The table below gives the ionisation energy and electron affinity of 16 sheets that contain tellurium, as calculated with PBEsol in GPAW 26.7.0. Structural relaxation preceded these calculations and was carried out with PBE.

| crystal | ionisation energy (eV) | electron affinity (eV) |
|---|---|---|
| Ge4Te3S | 4.432 | 3.52 |
| ZrHfSiGeTe8 | 4.620 | 3.91 |
| Ge2SnSb6Te12 | 4.778 | 4.10 |
| GeSn2Sb6Te12 | 4.816 | 4.17 |
| ScSb3Te6 | 5.123 | 4.29 |
| GeBiSbTe3Se | 5.124 | 4.43 |
| ZnBi2Te4 | 5.119 | 4.53 |
| In6TeSe3S2 | 5.955 | 4.61 |
| GeBiSbTe2Se2 | 5.585 | 4.73 |
| Sc2Te3 | 5.362 | 4.76 |
| BiSbTeSe2 | 5.707 | 4.94 |
| BiAsTeSe2 | 5.648 | 5.03 |
| Sn3Te4Se2 | 5.268 | 5.16 |
| VTeSe | 5.295 | 5.17 |
| Bi2As2TeSe3S2 | 5.485 | 5.22 |
| Zr2TeSe3 | 5.716 | 5.46 |

Crystals with a higher ionisation energy tend, on the whole, to have a larger electron affinity as well. An exception is found in In6TeSe3S2 and VTeSe. The ionisation energy of In6TeSe3S2 is higher (5.955 eV against 5.295 eV), but its electron affinity, at 4.61 eV, is smaller than that of VTeSe, at 5.17 eV. The largest electron affinity in the table belongs to Zr2TeSe3 (5.46 eV). The smallest is that of Ge4Te3S (3.52 eV). The mean electron affinity is 4.97 eV for the 9 crystals that contain selenium, as against 4.18 eV for the rest of the table.